Computed volume per atom, density of states near the Fermi level and formation energy for crystals that contain niobium

Below are the calculated volume per atom, density of states near the Fermi level and formation energy of 19 crystals that contain niobium. All values come from PBEsol calculations in GPAW.

| crystal | structure | volume per atom (Å³) | DOS within 0.2 eV of the Fermi level (states/eV per atom) | formation energy (eV/atom) |
|---|---|---|---|---|
| Y2HfNb | Pmm2 | 24.233 | 1.2 | 0.2623 |
| NbSiGeC | P3m1 | 16.143 | 0.3 | 0.1536 |
| NbMn | Cmmm | 14.029 | 1.1 | 0.0784 |
| Sc2HfNbAg4 | Pmm2 | 18.288 | 1.0 | -0.0222 |
| TaNbW2 | P2/m | 16.454 | 0.7 | -0.0605 |
| TiNbMo2 | Heusler | 15.770 | 1.1 | -0.0984 |
| NbCo2Cu | P4/mmm | 11.966 | 0.2 | -0.1159 |
| NbRuN | P3m1 | 12.499 | 0.7 | -0.2544 |
| NbAl6W | C2/m | 15.295 | 0.4 | -0.2636 |
| Nb3Cr3Si2 | R32 | 13.722 | 0.5 | -0.3459 |
| NbInS4 | R-3m | 19.733 | 0.5 | -0.5887 |
| TaNb2C3 | Immm | 10.965 | 0.3 | -0.6629 |
| NbSiAs | P4/nmm | 15.858 | 0.2 | -0.6841 |
| NbVCN | P3m1 | 9.873 | 0.7 | -0.7260 |
| TiTa2NbN4 | P2/m | 10.216 | 0.4 | -1.3251 |
| NbN | WC type | 10.593 | 0.1 | -1.3636 |
| ZrNb3N4 | I4/mmm | 10.741 | 0.5 | -1.3842 |
| NbPbO3 | cubic perovskite | 13.116 | 0.4 | -2.0699 |
| ZrNbGe2O6 | Pmm2 | 13.346 | 0.2 | -2.1100 |

As a tendency, the volume per atom is larger for the crystals with a higher formation energy. The tendency fails for NbMn and NbInS4. Although NbMn has the higher formation energy, 0.0784 eV/atom against -0.5887 eV/atom, its volume per atom of 14.029 Å³ is smaller than the 19.733 Å³ of NbInS4. Of the crystals in the table, 5 contain nitrogen. Their mean volume per atom is 10.784 Å³, while the others average 15.637 Å³. Y2HfNb shows the largest volume per atom in the table, 24.233 Å³, while NbVCN shows the smallest, 9.873 Å³. The calculations leave open whether all of these crystals can be made. Some of them have only been proposed on paper.